In the table below, 13 crystals of space group P6_3/mmc are listed together with their longitudinal speed of sound, c-axis thermal expansion coefficient at 300 K and transverse speed of sound, which were calculated with PET-OMAD-S using UPET.

```
crystal  longitudinal speed of sound (km/s)  c-axis thermal expansion coefficient at 300 K (×10⁻⁶/K)  transverse speed of sound (km/s)
C                                     17.51                                                      1.2                              11.8
LiO                                    7.92                                                     16.3                               4.8
Li3As                                  5.43                                                     26.4                               3.4
Ti3Ga                                  6.04                                                     −2.4                               3.2
KZnP                                   4.85                                                     −5.1                               2.9
Na3As                                  4.14                                                    −10.5                               2.4
Cu                                     4.89                                                     17.1                               2.4
BaLiAs                                 3.94                                                      7.5                               2.4
BaLiSb                                 3.60                                                     12.0                               2.2
BaAgSb                                 3.38                                                     41.6                               2.0
SrAuSb                                 3.38                                                      8.1                               1.9
BaLiBi                                 3.00                                                    −20.1                               1.8
RbAuTe                                 2.74                                                     41.2                               1.5
```

- C is found to have the highest transverse speed of sound in the table (11.8 km/s), while RbAuTe has the lowest (1.5 km/s).
- For most entries, a higher transverse speed of sound is accompanied by a higher longitudinal speed of sound.
- An exception is found in Li3As and Ti3Ga: Li3As has the higher transverse speed of sound of the two (3.4 km/s against 3.2 km/s), yet its longitudinal speed of sound is lower than that of Ti3Ga (5.43 km/s against 6.04 km/s).
- Along BaLiAs 2.4 km/s, BaLiSb 2.2 km/s, BaLiBi 1.8 km/s, where only one element moves down its group, each step is accompanied by a fall in the transverse speed of sound.